### Calculated maximum shift of a host atom and outward shift of the neighbours of point defects in crystals that contain silicon

Calculations with PBE in GPAW 26.7.0 provided the maximum shift of a host atom and outward shift of the neighbours of the 8 point defects in crystals that contain silicon in the table.

| crystal | crystal structure | defect | max. shift of a host atom (Å) | mean outward shift of neighbours (Å) |
|---|---|---|---|---|
| Si4Ge5Sn | Cm | Si vacancy (site 2 of 4), cell of 29 atoms | 1.997 | -0.5 |
| SiGe2 | Pm | Si vacancy (site 4 of 4), cell of 23 atoms | 0.497 | -0.3 |
| SiC | P3m1 | Si vacancy (site 2 of 5), cell of 39 atoms | 0.311 | 0.3 |
| NbSiC2 | R3m | Nb vacancy, cell of 27 atoms | 0.108 | 0.1 |
| TiSiO4 | Cmmm | Ti vacancy, cell of 23 atoms | 0.241 | 0.1 |
| Hf2SiSnO8 | I-4m2 | Sn-on-Hf antisite (8-fold site), cell of 24 atoms | 0.053 | 0.0 |
| SnGeSiC | R3m | Si vacancy, −2% biaxial strain in the (0001) plane, cell of 27 atoms | 0.471 | 0.0 |
| SiGe | P3m1 | Si vacancy (site 2 of 4), cell of 31 atoms | 0.361 | -0.1 |

Crystals with a larger outward shift of the neighbours tend to have a smaller maximum shift of a host atom, although not without exception. One deviation concerns the Si vacancy in SiC and the Sn-on-Hf antisite in Hf2SiSnO8: with 0.3 Å against 0.0 Å, the Si vacancy in SiC has the larger outward shift of the neighbours, yet its maximum shift of a host atom, 0.311 Å, is larger than the 0.053 Å of the Sn-on-Hf antisite in Hf2SiSnO8. With 0.3 Å, the outward shift of the neighbours of the Si vacancy in SiC is the largest in the set. With -0.5 Å, that of the Si vacancy in Si4Ge5Sn is the smallest. Averaged over the 4 crystals that contain germanium, the outward shift of the neighbours is -0.2 Å, while the other crystals give a mean of 0.1 Å.